I calculated the distance to the site's neighbours and substitution energy for 9 silicon-doped crystals with PET-OMAD-S, using UPET 0.3.1, and list the results below.

| crystal | crystal structure | defect | mean distance to neighbours (Å) | substitution energy (eV) |
|---|---|---|---|---|
| GaSb | wurtzite | Si-doped, cell of 36 atoms | 2.61 | 0.70 |
| In5As3P2 | R3m | Si-doped, cell of 30 atoms | 2.57 | 1.34 |
| RuAs2 | Pnnm | Si-doped, cell of 24 atoms | 2.44 | 0.24 |
| AlBAs2 | R3m | Si-doped, cell of 28 atoms | 2.43 | −0.64 |
| Cu2HgGeS4 | Pmn2_1 | Si-doped, cell of 32 atoms | 2.16 | −0.83 |
| In2CdO4 | spinel | Si-doped, cell of 28 atoms | 1.85 | −2.31 |
| Ga2O3 | R-3c | Si-doped, cell of 40 atoms | 1.83 | −1.22 |
| Sc2GaInN4 | P3m1 | Si-doped, cell of 32 atoms | 1.83 | −1.09 |
| GaN | zinc blende | Si-doped, cell of 32 atoms | 1.79 | −1.47 |

The substitution energy is highest for Si-doped In5As3P2 and lowest for Si-doped In2CdO4. I see a general tendency for distance to the site's neighbours and substitution energy to increase together. Si-doped In2CdO4 and Si-doped Ga2O3 go against this: Si-doped In2CdO4 has the larger distance to the site's neighbours of the two (1.85 Å against 1.83 Å), yet its substitution energy is lower (−2.31 eV against −1.22 eV). Taking only the 3 crystals that contain arsenic, the mean substitution energy is 0.31 eV, compared with −1.04 eV for all other entries. The defects are neutral, and their energies are for atoms exchanged with the pure elements.